Computed values of electronic permittivity and volume per atom for crystals that contain tin

For 7 crystals that contain tin, the electronic permittivity and volume per atom given below were calculated with PBEsol, using VASP.

| crystal | structure | electronic relative permittivity | volume per atom (Å³) |
|---|---|---|---|
| SiSn2C3 | Cmc2_1 | 8.892 | 13.775 |
| Hf3SnO8 | P-4m2 | 5.169 | 10.994 |
| SiSn3O8 | P2 | 4.500 | 10.819 |
| SrSnO3 | I4/mcm | 4.420 | 13.266 |
| Ca2HfSnO6 | P4/mmm | 4.289 | 13.216 |
| GeSn3O8 | C222 | 4.215 | 12.931 |
| GeSnO4 | Pmma | 4.197 | 12.190 |

The volume per atom is largest for SiSn2C3, at 13.775 Å³, and smallest for SiSn3O8, at 10.819 Å³. For these crystals, the electronic permittivity and the volume per atom appear unrelated. SiSn3O8 and SrSnO3 have nearly the same electronic permittivity (4.500 and 4.420) but clearly different values of volume per atom (10.819 Å³ and 13.266 Å³).